The table below holds 6 films with (10-10) faces. Its columns give the work function, density of states near the Fermi level and mean nearest-neighbour distance. The values come from calculations with PBE in Quantum ESPRESSO.

| crystal | crystal structure | film | work function (eV) | DOS within 0.2 eV of the Fermi level (states/eV per atom) | mean nearest-neighbour distance (Å) |
|---|---|---|---|---|---|
| Ti2CN(10-10) | P-3m1 | 10.4 Å | 3.0 | 0.6 | 2.0987 |
| Hf3CN2(10-10) | P-3m1 | 5.6 Å | 3.9 | 0.5 | 2.0784 |
| TaN(10-10) | P-62m | 15.1 Å | 3.9 | 0.4 | 2.0470 |
| CoCu(10-10) | P-3m1 | 6.5 Å | 4.7 | 0.8 | 2.4516 |
| MoGe(10-10) | P6/mmm | 10.9 Å | 4.2 | 0.6 | 2.6094 |
| PtRu3(10-10) | – | 9 Å, Pt at the surface | 5.4 | 1.4 | 2.6420 |

The range of the work function runs from 3.0 eV for Ti2CN(10-10) to 5.4 eV for PtRu3(10-10). Crystals with a larger work function mostly have a larger mean nearest-neighbour distance as well. This is a tendency, not a strict rule. An exception appears with TaN(10-10) and Ti2CN(10-10). Of the two, TaN(10-10) has the larger work function: 3.9 eV versus 3.0 eV. Its mean nearest-neighbour distance, however, is smaller: 2.0470 Å versus 2.0987 Å. Split the table into two groups. The 3 crystals that contain nitrogen average 3.6 eV in work function. The rest average 4.8 eV.